Estimated Vickers hardness and maximum zone-centre phonon frequency without LO shift across crystals that contain aluminium

For 15 crystals that contain aluminium, I ran PET-MAD-S 1.6+D3(BJ) calculations in UPET and collected the estimated Vickers hardness and maximum zone-centre phonon frequency without LO shift in the table below.

| crystal | structure | estimated Vickers hardness (GPa) | max. phonon at Γ, no LO shift (cm⁻¹) |
|---|---|---|---|
| AlN | wurtzite | 19.21 | 740.8 |
| AlIn2AsP2 | Cm | 5.04 | 417.7 |
| Al10SbAsP8 | Pm | 6.58 | 472.9 |
| Al3As2P | P3m1 | 6.38 | 437.3 |
| Al5InP6 | C222 | 6.61 | 448.3 |
| Al4SbAs2P | Cm | 5.67 | 413.1 |
| Al2InP2N | P3m1 | 5.89 | 559.4 |
| Al2Ga2InAs5 | R3m | 5.51 | 381.3 |
| Al4SbAs3 | P-43m | 5.57 | 385.9 |
| AlGaInN3 | P3m1 | 13.20 | 781.0 |
| Al2BAsP2 | I-4m2 | 9.10 | 652.6 |
| Al2Ga3Sb3As2 | Imm2 | 5.08 | 358.3 |
| Al2PN | Pmc2_1 | 11.07 | 668.8 |
| Al5SbAs3P | Imm2 | 5.75 | 425.6 |
| GaAlN2 | P3m1 | 17.86 | 720.0 |

There is a tendency for the estimated Vickers hardness to be higher where the maximum zone-centre phonon frequency without LO shift is higher. Compare AlIn2AsP2 with Al2Ga2InAs5: at 417.7 cm⁻¹ against 381.3 cm⁻¹, the maximum zone-centre phonon frequency without LO shift of AlIn2AsP2 is higher, while its estimated Vickers hardness of 5.04 GPa is lower than the 5.51 GPa of Al2Ga2InAs5.